The values below are calculated with r2SCAN in the unnamed plane-wave code and cover the formation energy, volume per atom, minimum direct gap and effective hole mass of 12 crystals that contain lead.

```
crystal       structure  formation energy (eV/atom)  volume per atom (Å³)  minimum direct gap (eV)  hole mass (mₑ)
Ti2SnPbO6        P4/mmm                       −2.43                  12.1                     1.51             0.4
Zr2CdPbS6          Pmm2                       −1.15                  26.7                     1.33             0.8
Cd2Pb2TeS3          R3m                       −0.54                  32.7                     1.10             0.4
Cs2Pb2O3           R-3m                       −1.38                  27.4                     1.64             0.3
CaHf2PbO6          Imm2                       −3.18                  13.4                     3.98             1.8
Cs2Pb2Br3Cl3      P-4m2                       −1.68                  39.3                     2.22             0.2
SrHf2PbO6          Amm2                       −3.19                  14.2                     4.22             1.5
Pb4TeSe2S          P3m1                       −0.49                  37.6                     1.36             0.5
HfTiPb2O6         Fm-3m                       −2.63                  13.1                     2.97             0.5
ZnPbS2            P-4m2                       −0.62                  26.4                     1.94             0.6
Si4PbC5             R3m                        0.17                  11.7                     1.23             0.6
ZrTiPb2O6          I4/m                       −2.61                  13.1                     2.64             0.7
```

Crystals with a higher formation energy tend to have a smaller minimum direct gap, although the trend is not strict. ZnPbS2 departs from this trend: its formation energy is higher than that of Ti2SnPbO6 (−0.62 eV/atom against −2.43 eV/atom), yet its minimum direct gap is larger (1.94 eV against 1.51 eV). With 0.17 eV/atom, Si4PbC5 tops the table in formation energy, and SrHf2PbO6 comes last with −3.19 eV/atom. Crystals that contain oxygen, 6 in number, reach a mean formation energy of −2.57 eV/atom, while the others reach −0.72 eV/atom.